Computed elastic constant C11 and maximum zone-centre phonon frequency without LO shift for a set of crystals that contain palladium

Here you find 10 crystals that contain palladium with their elastic constant C11 and maximum zone-centre phonon frequency without LO shift, each calculated with PET-OMAD-S in UPET.

```
crystal       structure  C11 (GPa)  max. phonon at Γ, no LO shift (cm⁻¹)
ScPd          CsCl type      146.0                                   168
AgPd2Sn           F-43m      132.9                                   178
HfPdSn     half-Heusler      194.1                                   186
BaPdAs            P-6m2      101.0                                   207
Y2InPdGe4        P4/mmm      107.3                                   217
CuPdSb2           P-3m1      127.7                                   220
LaPd3        Cu3Au type      309.6                                   220
MgPd             P4/mmm      137.2                                   253
LiPdRhBi          F-43m       87.9                                   338
LiPdClO6           P312      252.6                                   716
```

Knowing the elastic constant C11 of a crystal here tells you little about its maximum zone-centre phonon frequency without LO shift. The elastic constant C11 ranges from 87.9 GPa for LiPdRhBi up to 309.6 GPa for LaPd3.